Listed here are the band gap and mean nearest-neighbour distance of 10 sheets that contain selenium. Each value was computed with LDA in VASP 6.6.1.

```
crystal,form,band gap (eV),mean nearest-neighbour distance (Å)
NbSnSe4,single layer,0.00,2.596
VSe2,single layer,0.00,2.441
TiMoTe3Se,single layer,0.00,2.598
Hf3TiTe4Se4,single layer,0.00,2.646
TiSe2,3 layers,0.00,2.514
HfSe2,3 layers,0.17,2.636
Bi2Te2Se,"parallel, Te over Se",0.45,2.993
Sn3PbSe2S2,single layer,1.00,2.638
NbReSe4,single layer,1.32,2.506
W3SeS5,single layer,1.89,2.403
```

Knowing the mean nearest-neighbour distance of a crystal here says little about its band gap. TiSe2 and NbReSe4 have nearly the same mean nearest-neighbour distance, 2.514 Å and 2.506 Å. Their band gap differs clearly, 0.00 eV against 1.32 eV. The 3 crystals that contain titanium have a mean band gap of 0.00 eV. The rest average 0.69 eV.